This section collects gap between filled and empty levels and maximum atomic spin moment for 11 point defects in crystals that contain lithium. The values are results of PBEsol calculations carried out with Quantum ESPRESSO 7.5.

| crystal | crystal structure | defect | gap between filled and empty levels (eV) | max. spin moment of an atom (μB) |
|---|---|---|---|---|
| LiTi2InO6 | R3 | Sn-doped, cell of 40 atoms | 0.000 | 0.08 |
| Li2NbAsO6 | R3 | Hf-doped, cell of 40 atoms | 0.000 | 0.09 |
| LiNbO3 | R-3 | Nb interstitial, cell of 41 atoms | 0.089 | 0.11 |
| Li3TaO4 | I-43m | Li vacancy, cell of 31 atoms | 0.000 | 0.11 |
| LiAlSn2O6 | R3 | Li vacancy, cell of 39 atoms | 0.000 | 0.15 |
| Na3Li2ReO6 | C2 | Pb-doped, cell of 36 atoms | 0.000 | 0.17 |
| LiC | Immm | close pair of B dopants, cell of 32 atoms | 0.560 | 0.23 |
| LiH2N | I-4 | S-doped, cell of 32 atoms | 0.644 | 0.25 |
| LiBO2 | P2_1/c | B vacancy, cell of 31 atoms | 0.910 | 0.34 |
| Li8HfO6 | R-3 | 16.7% N | 0.302 | 0.57 |
| LiAuO2 | C2/c | 12.5% Co | 0.096 | 1.50 |

When the crystals are compared pairwise, the one with the larger gap between filled and empty levels mostly has the larger maximum atomic spin moment too. Against this trend, S-doped LiH2N has a larger gap between filled and empty levels than LiAuO2 with 12.5% Co (0.644 eV versus 0.096 eV), and still the maximum atomic spin moment of S-doped LiH2N is smaller: 0.25 μB against 1.50 μB. The comparison of the Nb interstitial in LiNbO3 with Pb-doped Na3Li2ReO6 also runs against the tendency. Although the gap between filled and empty levels of the Nb interstitial in LiNbO3 is larger (0.089 eV against 0.000 eV), its maximum atomic spin moment of 0.11 μB is smaller than the 0.17 μB found for Pb-doped Na3Li2ReO6.